Crystals that contain molybdenum: calculated density, volume per atom and formation energy

Below are 11 crystals that contain molybdenum with their density, volume per atom and formation energy, as calculated using the unnamed code with r2SCAN. Mean atomic mass in the table comes from the chemical formula, not from the calculations.

```
crystal     structure  mean atomic mass (u)  density (g/cm³)  volume per atom (Å³)  formation energy (eV/atom)
CoNiMo6B6        C2/m                    54              8.8                10.207                      −0.505
TaMo2N3      P6_3/mmc                    69             11.2                10.240                      −0.675
Zr2Ti3MoN6         Cm                    42              6.7                10.482                      −1.639
Nb3MoN4          Pmm2                    54              8.5                10.490                      −1.055
TaMoO4           Cmmm                    57              8.3                11.397                      −2.393
CrRe2MoO12     I4/mmm                    45              5.8                12.854                      −1.732
W2MoSi6          C222                    70              8.8                13.325                      −0.309
CuRhMo2          P4mm                    90             10.4                14.266                       0.126
NbMo5            P2/m                    95              9.9                15.977                      −0.055
TaMoAs4          P2/m                    96              9.1                17.524                      −0.394
MoTeS             R3m                    85              6.4                22.243                      −0.593
```

The largest volume per atom in the table belongs to MoTeS (22.243 Å³), the smallest to CoNiMo6B6 (10.207 Å³). Crystals with a larger volume per atom mostly have a higher mean atomic mass as well, though not in every case. One exception: CrRe2MoO12 has the larger volume per atom (12.854 Å³ against 10.240 Å³ for TaMo2N3), yet its mean atomic mass (45 u) is lower than that of TaMo2N3 (69 u). Likewise, Zr2Ti3MoN6 shows a larger volume per atom than CoNiMo6B6 (10.482 Å³ vs. 10.207 Å³), while its mean atomic mass is lower (42 u vs. 54 u). Averaged over the 3 crystals that contain nitrogen, the volume per atom is 10.404 Å³, against 14.724 Å³ for the rest.